Calculated band gap and shear modulus of crystals that contain yttrium

The table lists the calculated band gap and shear modulus of 16 crystals that contain yttrium. All values were obtained with r2SCAN in VASP 6.6.1.

```
crystal      structure  band gap (eV)  shear modulus (GPa)
YF3          ReO3 type            8.0                 30.1
LaYSi2O7            C2            5.3                 47.6
YBr3         ReO3 type            3.6                 15.3
Y3AlN4              Pm            2.2                 42.6
YAl3N4            Cmmm            2.2                154.0
Y2Se3             Immm            1.7                 26.5
CsYCdN2          P-4m2            0.4                 15.7
YPdSb     half-Heusler            0.3                 47.6
YSe        zinc blende            0.0                  8.9
YTe          rock salt            0.0                 25.9
YTl3        Cu3Au type            0.0                 17.7
YRh          CsCl type            0.0                 37.2
Y3GaP4           Pm-3m            0.0                 47.3
YAl2       cubic Laves            0.0                 66.7
Y3TlC            Pm-3m            0.0                 70.6
YAgSi            P-62m            0.0                 59.6
```

No clear relation between the band gap and the shear modulus is apparent in this table. The shear modulus ranges from 8.9 GPa for YSe to 154.0 GPa for YAl3N4. Averaged over the 3 crystals that contain aluminium, the shear modulus is 87.8 GPa. For the other crystals, the average is 34.6 GPa.